The table below gives the mean nearest-neighbour distance and lattice parameter c of 7 crystals of space group P-31m that contain nitrogen. All values were obtained from r2SCAN calculations carried out in the unnamed code.

```
crystal  mean nearest-neighbour distance (Å)  c (Å)
ZrW5N6                                 2.186  5.806
HfW5N6                                 2.189  5.802
TiW5N6                                 2.163  5.722
Mo2N                                   2.068  4.804
W2N                                    2.068  4.800
Cr2N                                   1.907  4.381
Mn2N                                   1.958  4.369
```

HfW5N6 shows the largest mean nearest-neighbour distance (2.189 Å) and Cr2N the smallest (1.907 Å). In general, the lattice parameter c tends to be larger where the mean nearest-neighbour distance is larger. This tendency is not without exceptions. HfW5N6 has a larger mean nearest-neighbour distance than ZrW5N6 (2.189 Å against 2.186 Å), yet its lattice parameter c is smaller (5.802 Å against 5.806 Å). The series TiW5N6 2.163 Å, ZrW5N6 2.186 Å, HfW5N6 2.189 Å differs only in one element, taken successively down a group, and the mean nearest-neighbour distance rises monotonically along it.